Crystals of four elements: density and formation energy

The table below lists the density and formation energy of 13 crystals of four elements, and every value in it was calculated with SevenNet-l3i5 in SevenNet.

<table>
<tr><th>crystal</th><th>density (g/cm³)</th><th>formation energy (eV/atom)</th></tr>
<tr><td>KLaZr2O6 (Pmma)</td><td>5.26</td><td>-3.1625</td></tr>
<tr><td>LaLuTi2O6 (I-42m)</td><td>7.07</td><td>-3.1465</td></tr>
<tr><td>La2ScGaO6 (Fm-3m)</td><td>6.40</td><td>-2.9946</td></tr>
<tr><td>Zr2HfGeO8 (P-4m2)</td><td>6.84</td><td>-2.7985</td></tr>
<tr><td>ZnAlGaO4 (R3m)</td><td>5.03</td><td>-2.0317</td></tr>
<tr><td>KLaRu2O6 (Imm2)</td><td>6.30</td><td>-1.6628</td></tr>
<tr><td>MgZn3Cd2O6 (Cm)</td><td>5.42</td><td>-1.4559</td></tr>
<tr><td>Cs2TlBiBr6 (Fm-3m)</td><td>4.34</td><td>-1.3237</td></tr>
<tr><td>ZrHf2TiS8 (I-4)</td><td>5.08</td><td>-1.2608</td></tr>
<tr><td>KNaLi2Te2 (Pmma)</td><td>3.27</td><td>-1.0420</td></tr>
<tr><td>YScIn2N4 (I4/mmm)</td><td>6.62</td><td>-0.7350</td></tr>
<tr><td>Co2Pt2Si3Ge (Pm)</td><td>10.03</td><td>-0.5456</td></tr>
<tr><td>SnGeSiC (R3m)</td><td>5.21</td><td>0.3387</td></tr>
</table>

Reading down the column, we find that the density is highest for Co2Pt2Si3Ge, at 10.03 g/cm³, and lowest for KNaLi2Te2, at 3.27 g/cm³. Knowing the density of a crystal in this table does not tell us much about its formation energy, since the two show no clear relation here.

KLaZr2O6 and SnGeSiC are close in density, at 5.26 g/cm³ and 5.21 g/cm³, but they differ clearly in formation energy, which is -3.1625 eV/atom for KLaZr2O6 and 0.3387 eV/atom for SnGeSiC. If we separate the crystals that contain germanium from the others, we find a mean density of 7.36 g/cm³ for these 3 and 5.48 g/cm³ for the remaining ones.